**Values of degree of spin polarisation near the Fermi level and net spin moment per atom for crystals that contain iron**

For 13 crystals that contain iron, the table gives the degree of spin polarisation near the Fermi level and net spin moment per atom as calculated with LDA in SIESTA 5.4.2. Structural relaxation had been carried out separately, with rev-vdW-DF2.

| crystal | structure | degree of spin polarisation (%) | net moment per atom (μB) |
|---|---|---|---|
| FeI2 | CdI2 type | 99 | 1.33 |
| FeSe | rock salt | 75 | 1.53 |
| NbFeSe2O2 | P2/m | 43 | 0.53 |
| FeSe | NiAs type | 39 | 1.06 |
| Fe2Ge2O5 | P-3m1 | 38 | 0.78 |
| FeSbSe4 | P-6m2 | 26 | 0.31 |
| TaFeTe4 | P2/m | 26 | 0.17 |
| FeSe | wurtzite | 24 | 0.64 |
| NbFeTe4 | P2/m | 23 | 0.17 |
| TaFeSe4 | P-6m2 | 15 | 0.26 |
| Fe2TeSe | P4mm | 14 | 0.87 |
| NbFeSe4 | P-6m2 | 14 | 0.25 |
| FeSe | zinc blende | 1 | 0.14 |

Of the crystals listed, FeSe (rock salt) has the largest net spin moment per atom, at 1.53 μB, and FeSe (zinc blende) the smallest net spin moment per atom, at 0.14 μB. The net spin moment per atom and the degree of spin polarisation near the Fermi level tend to increase together across the table. A counterexample is Fe2TeSe, whose net spin moment per atom of 0.87 μB is larger than the 0.17 μB of TaFeTe4, while its degree of spin polarisation near the Fermi level, 14 %, is lower than the 26 % found for TaFeTe4.